## Minimum direct gap and mean nearest-neighbour distance in crystals of space group Cm that contain sulfur

The minimum direct gap and mean nearest-neighbour distance shown here were calculated for 13 crystals of space group Cm that contain sulfur with VASP at the r2SCAN level.

```
crystal,minimum direct gap (eV),mean nearest-neighbour distance (Å)
La4SeS3O4,2.127,2.311
Ta2Nb4S15,0.707,2.388
Mg5Se2S3,3.596,2.473
Ge2BiSbS5,0.594,2.490
Cd6Se5S,1.054,2.620
Sc2AlGaS6,1.140,2.382
Sn2Sb2Te3S2,0.388,2.754
Zn4Hg4Se3S5,0.661,2.414
MgZn2CdS4,2.532,2.376
Zn5Se2S3,2.260,2.356
AlInS3,2.179,2.374
Ge2Sb2Te4S,0.484,2.707
ZnPb3Se2S2,1.695,2.571
```

The mean nearest-neighbour distance ranges from 2.311 Å for La4SeS3O4 to 2.754 Å for Sn2Sb2Te3S2. Mean nearest-neighbour distance and minimum direct gap mostly change in opposite directions, with larger mean nearest-neighbour distances going along with smaller minimum direct gaps. The trend does not always hold. Mg5Se2S3 has a larger mean nearest-neighbour distance than La4SeS3O4 (2.473 Å against 2.311 Å), yet its minimum direct gap is larger: 3.596 eV compared with 2.127 eV. Mg5Se2S3 and Ge2BiSbS5 nearly match in mean nearest-neighbour distance (2.473 Å and 2.490 Å), whereas their minimum direct gaps stand clearly apart at 3.596 eV and 0.594 eV.